## Calculated mean nearest-neighbour distance and surface energy of films with (11-20) faces

The table lists mean nearest-neighbour distance and surface energy for 7 films with (11-20) faces, calculated with PET-OMat-S in UPET.

| crystal | crystal structure | film | mean nearest-neighbour distance (Å) | surface energy (J/m²) |
|---|---|---|---|---|
| CaZn2Sb2(11-20) | P-3m1 | 6.6 Å | 2.7747 | 0.427 |
| Li2Zn(11-20) | R3m | 10.0 Å | 2.6241 | 0.429 |
| GaInAs2(11-20) | R3m | 8.3 Å | 2.5248 | 0.443 |
| ZnCdSe2(11-20) | P3m1 | 6.2 Å | 2.4895 | 0.232 |
| YTaC2(11-20) | R-3m | 4.9 Å | 2.2195 | 2.578 |
| Hf4C3N(11-20) | R-3m | 8.1 Å | 2.1968 | 3.253 |
| B3AsP2(11-20) | P3m1 | 6.5 Å | 1.9400 | 1.673 |

On the whole, the surface energy is lower for crystals whose mean nearest-neighbour distance is larger. The tendency fails for Li2Zn(11-20) compared with ZnCdSe2(11-20). Its mean nearest-neighbour distance is larger (2.6241 Å against 2.4895 Å), but its surface energy is higher (0.429 J/m² against 0.232 J/m²). The mean nearest-neighbour distance is largest for CaZn2Sb2(11-20) (2.7747 Å) and smallest for B3AsP2(11-20) (1.9400 Å).